A comparison of maximum atomic spin moment and density of states near the Fermi level across iron-doped crystals

The maximum atomic spin moment and density of states near the Fermi level of 12 iron-doped crystals are given in the table below. None of these values is measured: each was calculated with r2SCAN in the unnamed plane-wave code.

| crystal | crystal structure | defect | max. spin moment of an atom (μB) | DOS within 0.4 eV of the Fermi level (states/eV per atom) |
|---|---|---|---|---|
| TiCo | CsCl type | Fe-doped, cell of 32 atoms | 1.4 | 0.60 |
| AuSn | NiAs type | Fe-doped, cell of 32 atoms | 2.8 | 0.34 |
| Al | fcc | Fe-doped, cell of 36 atoms | 2.4 | 0.38 |
| Ti3Ni13 | P-6m2 | Fe-doped, cell of 48 atoms | 2.6 | 0.77 |
| Si2Ge3Sn | P3m1 | Fe-doped, cell of 24 atoms | 3.2 | 0.14 |
| ThReB4 | Cmmm | Fe-doped, cell of 24 atoms | 2.6 | 0.24 |
| TiCrC2 | R-3m | Fe-doped, cell of 28 atoms | 2.4 | 0.44 |
| InPd | CsCl type | Fe-doped, cell of 32 atoms | 3.4 | 0.37 |
| MnRu2Sb | Heusler | Fe-doped, cell of 32 atoms | 3.9 | 0.49 |
| TiAl6W | P4/mmm | Fe-doped, cell of 32 atoms | 2.3 | 0.23 |
| Al3Cu2PtIr2 | Cmm2 | Fe-doped, cell of 32 atoms | 3.1 | 0.37 |
| CoSi2 | fluorite | Fe-doped, cell of 48 atoms | 2.7 | 0.36 |

Looking at the density of states near the Fermi level, the two ends of the range are Fe-doped Ti3Ni13 at 0.77 states/eV per atom and Fe-doped Si2Ge3Sn at 0.14 states/eV per atom. In this table there is no clear relationship between the maximum atomic spin moment and the density of states near the Fermi level.